SevenNet-0+D3(BJ) calculations in SevenNet 0.13.0 give the elastic constant C13, mean nearest-neighbour distance, formation energy and bulk modulus shown below for 12 crystals of three elements.

```
crystal,structure,C13 (GPa),mean nearest-neighbour distance (Å),formation energy (eV/atom),bulk modulus (GPa)
MgGeO3,R32,96,1.94,-2.21,172.8
Lu4Ti3O12,R-3,103,2.00,-3.47,155.8
Li8GeO6,R-3,63,1.91,-2.02,111.4
Zn2HgO3,R3,88,2.03,-1.03,108.8
ZrHf3Se8,P-42m,80,2.69,-1.20,105.6
ZnSnO2,I4mm,49,2.10,-1.29,85.1
MoTeSe,P-6m2,29,2.63,-0.52,62.5
Zn4TeSe3,P3m1,40,2.48,-0.59,60.1
In2HgS4,I-4,28,2.50,-0.53,32.3
Ga8Se5S3,P3m1,7,2.42,-0.62,27.5
Al2SeS,R3m,-2,2.37,-0.78,20.3
CsRbS,P4/nmm,10,3.27,-1.07,15.6
```

Lu4Ti3O12 shows the highest elastic constant C13 here (103 GPa), while Al2SeS shows the lowest (-2 GPa). Where the elastic constant C13 is higher, the bulk modulus is usually higher too. One case against the tendency is Lu4Ti3O12 versus MgGeO3: elastic constant C13 103 GPa against 96 GPa, but bulk modulus 155.8 GPa against 172.8 GPa, so the bulk modulus of Lu4Ti3O12 is lower. Crystals that contain sulfur (4 in all) average 11 GPa in elastic constant C13, against 68 GPa for the remaining ones.